# The formation energy, density of states near the Fermi level, density and mean nearest-neighbour distance of crystals that contain tantalum

This table collects calculated formation energy, density of states near the Fermi level, density and mean nearest-neighbour distance for 11 crystals that contain tantalum. The calculations were carried out in VASP with PBEsol.

```
crystal	structure	formation energy (eV/atom)	DOS within 0.2 eV of the Fermi level (states/eV per atom)	density (g/cm³)	mean nearest-neighbour distance (Å)
Ba2TaPbO6	P4/mmm	-2.47	0.079	8.21	2.231
TaNb4N5	P-6m2	-1.38	0.100	9.71	2.214
TaW3	P2/m	-0.08	0.348	18.90	2.748
Zr2TiTaSi4	Pmmm	-0.53	0.500	6.75	2.623
ZrHf2TaSi4	Pmmm	-0.49	0.511	9.19	2.668
Ta2S5	Cmmm	-0.65	0.530	5.20	2.371
TaW	C2/m	-0.08	0.663	18.29	2.753
Ta3Cd2	P4/mbm	0.67	0.799	13.68	2.727
TaVRe	Imma	-0.27	0.889	15.09	2.663
TiTa	P3m1	0.16	1.451	10.93	2.867
TaNbRu2	Heusler	-0.20	1.565	12.78	2.718
```

On the whole, crystals with a larger mean nearest-neighbour distance also have a higher formation energy, although the pattern is not perfect. TaW and Ta3Cd2 are a case where the tendency fails, since TaW has the larger mean nearest-neighbour distance (2.753 Å compared with 2.727 Å) but a formation energy that is lower (−0.08 eV/atom compared with 0.67 eV/atom). Whether each of these crystals can be made is not something this type of calculation can show, and some of them exist only on paper.